The minimum optical phonon frequency, band gap and density of states near the Fermi level of some crystals of space group Cm

For 7 crystals of space group Cm, we worked out the minimum optical phonon frequency, band gap and density of states near the Fermi level. The method was PBEsol, and the program was the unnamed code. The table shows the values. The mean atomic mass is not a calculated result. It follows from the formula.

```
crystal        min. optical phonon at Γ (cm⁻¹)  mean atomic mass (u)  band gap (eV)  DOS within 0.2 eV of the Fermi level (states/eV per atom)
AlGaIn2AsN3                              52.26                    55            0.0                                                      0.115
Al2In3SbN4                               63.64                    58            0.0                                                      0.146
TiW2CN2                                 196.14                    76            0.0                                                      0.116
Cu2HgGeTeSeS2                            31.21                    84            0.0                                                      0.063
AlInBSb3                                 41.33                    86            0.0                                                      0.045
Ni3Sn3Bi                                 84.60                   106            0.0                                                      0.451
TaWMo3                                  140.41                   131            0.0                                                      0.469
```

The highest minimum optical phonon frequency belongs to TiW2CN2, with 196.14 cm⁻¹. The lowest minimum optical phonon frequency belongs to Cu2HgGeTeSeS2, with 31.21 cm⁻¹. Crystals with a higher minimum optical phonon frequency mostly have a higher density of states near the Fermi level as well. This is a trend, not a strict rule. TiW2CN2 and Ni3Sn3Bi go against this trend. The minimum optical phonon frequency of TiW2CN2 is higher (196.14 cm⁻¹ against 84.60 cm⁻¹). But its density of states near the Fermi level is lower (0.116 states/eV per atom against 0.451 states/eV per atom). The 3 crystals that contain indium have a mean minimum optical phonon frequency of 52.41 cm⁻¹. For the rest, the mean is 113.09 cm⁻¹.